Elastic constant C11 and elastic constant C13 for crystals that contain silver

This section collects elastic constant C11 and elastic constant C13 for 11 crystals that contain silver. All values are my own PET-OMat-S results from UPET 0.3.1.

| crystal | structure | C11 (GPa) | C13 (GPa) |
|---|---|---|---|
| Na2AgN | P4/mmm | 58 | 10.72 |
| NiAgPdSn | P3m1 | 88 | 56.02 |
| Y2AgAuSb4 | P-4m2 | 108 | 47.85 |
| Sc5NiAg4 | P4/mmm | 108 | 72.64 |
| InCu2Ag3 | P-6m2 | 114 | 64.49 |
| SrCoAgAs2 | P4/nmm | 126 | 57.15 |
| Al3CoAgPt | P4mm | 152 | 116.03 |
| Ni3Ag3Sn2 | R3m | 153 | 71.86 |
| AlCoAg2 | R-3m | 163 | 79.57 |
| HfTiAg | I4mm | 174 | 93.34 |
| NiAgIr2 | P4/mmm | 324 | 180.30 |

At the top end of elastic constant C13 is NiAgIr2 with 180.30 GPa. At the bottom end is Na2AgN with 10.72 GPa. As a rule, a higher elastic constant C13 goes with a higher elastic constant C11 in this table, with some exceptions. The tendency does not hold for Sc5NiAg4 and SrCoAgAs2. Although Sc5NiAg4 has the higher elastic constant C13, 72.64 GPa compared with 57.15 GPa, its elastic constant C11 of 108 GPa is lower than the 126 GPa of SrCoAgAs2.